### Data set on crystals of space group P4/mbm that contain gallium, with density and lattice parameter a

This entry records density and lattice parameter a of 10 crystals of space group P4/mbm that contain gallium. The values were calculated with PBEsol, using VASP.

```
crystal,density (g/cm³),a (Å)
Zr3Ga2,7.087,7.266
La2AlGaO6,6.968,5.388
Sr2GaSbO6,6.257,5.493
Sr2TaGaO6,7.075,5.516
Ta3Ga2,13.986,6.829
MgSc2Ga2,4.345,7.214
GaTlTeSe,7.267,8.163
Ga3Ge2,6.196,7.058
Nb3Ga2,8.484,6.860
Ga2Mo3,9.518,6.699
```

In this set, density and lattice parameter a appeared unrelated.